# Computed maximum gap near the Fermi level, maximum atomic spin moment and change in volume per atom of chlorine-doped crystals

The following 6 chlorine-doped crystals were calculated with PBEsol in Quantum ESPRESSO 7.5. The table gives their maximum gap near the Fermi level, maximum atomic spin moment and change in volume per atom.

| crystal | crystal structure | defect | max. gap near the Fermi level (eV) | max. spin moment of an atom (μB) | change in volume (%) |
|---|---|---|---|---|---|
| NaCrS2 | R-3m | Cl-doped, −3% biaxial strain in the (0001) plane, cell of 28 atoms | 0.514 | 2.51 | −0.09 |
| TaCu3S4 | P-43m | Cl-doped, cell of 32 atoms | 1.594 | 0.24 | 0.62 |
| TiO2 | C2 | Cl-doped, cell of 24 atoms | 3.281 | 0.23 | −2.00 |
| Na2PHO4 | P2_1 | Cl-doped, cell of 32 atoms | 2.067 | 0.17 | 6.89 |
| Y3ScO6 | P3m1 | Cl-doped, cell of 30 atoms | 3.345 | 0.05 | 12.60 |
| K9Te3H2F | P-3m1 | Cl-doped, cell of 30 atoms | 1.969 | 0.02 | 3.01 |

Across the table, Cl-doped Y3ScO6 is at the top end of the change in volume per atom range with 12.60 %, and Cl-doped TiO2 is at the bottom end with −2.00 %. Crystals with a larger maximum atomic spin moment tend to have a smaller change in volume per atom, though not without exception. Compare Cl-doped NaCrS2 and Cl-doped TiO2: the maximum atomic spin moment is 2.51 μB for Cl-doped NaCrS2 and 0.23 μB for Cl-doped TiO2, so Cl-doped NaCrS2 has the larger maximum atomic spin moment. Its change in volume per atom is nevertheless larger, at −0.09 % against −2.00 %. Crystals that contain oxygen, 3 in total, average 5.83 % in change in volume per atom, compared with 1.18 % for the remaining ones.